Computed density of states near the Fermi level, surface energy and work function for a set of films that contain copper

Each of the 10 films that contain copper in the table has its density of states near the Fermi level, surface energy and work function from a calculation with PBEsol, run in SIESTA 5.4.2.

```
crystal         crystal structure    film  DOS within 0.2 eV of the Fermi level (states/eV per atom)  surface energy (J/m²)  work function (eV)
Al3CuPt(11-20)               P3m1   8.4 Å                                                      0.285                   1.51                 4.5
CuSe(10-10)             NiAs type  13.4 Å                                                      0.665                   0.72                 5.6
Cu2Rh(001)                 I4/mmm   5.5 Å                                                      1.120                   2.23                 4.4
CuRuBC(010)                  Amm2   3.5 Å                                                      0.756                   2.20                 4.7
TlCu2Se2(101)              I4/mmm   7.3 Å                                                      0.395                   0.51                 5.2
ZnCuTe2(11-20)               P3m1   4.1 Å                                                      0.570                   0.43                 5.2
LaAl3Cu(100)                 I4mm  10.6 Å                                                      0.507                   1.53                 3.7
CuAgRu(100)                  I4mm   6.6 Å                                                      0.747                   1.86                 4.5
Zr2CuPt(110)               P4/mmm   4.7 Å                                                      1.421                   1.99                 3.2
CuAu5Sn6(100)                C2/m  13.2 Å                                                      0.424                   0.93                 4.6
```

The largest work function belongs to CuSe(10-10) (5.6 eV), the smallest work function to Zr2CuPt(110) (3.2 eV). There is a tendency for the surface energy to be lower in crystals whose work function is larger. CuRuBC(010) and LaAl3Cu(100) go against the tendency. With 4.7 eV against 3.7 eV, the work function of CuRuBC(010) is larger, while its surface energy, 2.20 J/m², is higher than that of LaAl3Cu(100), 1.53 J/m².